Table: band gaps for crystals with the rock-salt structure that contain chlorine

Calculations with PBEsol in FLEUR gave band gaps for 7 crystals with the rock-salt structure that contain chlorine. The results are listed below. A note on structures. These were relaxed with PBE before the calculations here. The mean atomic mass is not a calculated result. It follows directly from the formula.

| crystal | mean atomic mass (u) | band gap (eV) |
|---|---|---|
| TlCl | 119.9 | 2.4 |
| CsCl | 84.2 | 4.7 |
| AgCl | 71.7 | 0.7 |
| RbCl | 60.5 | 4.7 |
| KCl | 37.3 | 4.9 |
| NaCl | 29.2 | 4.9 |
| LiCl | 21.2 | 6.1 |

For LiCl the band gap is 6.1 eV. No crystal in the table goes above that. For AgCl it is 0.7 eV, and none goes below. The mean atomic mass and the band gap tend to move in opposite directions in this table. A crystal with a higher mean atomic mass will most often have a smaller band gap. A few may break the pattern. Here is a case that breaks the rule. TlCl has a mean atomic mass of 119.9 u, AgCl one of 71.7 u. So the mean atomic mass is higher for TlCl. Its band gap is 2.4 eV, though, and that is larger than 0.7 eV for AgCl.

A known pattern: band gaps from PBEsol are mostly smaller than measured.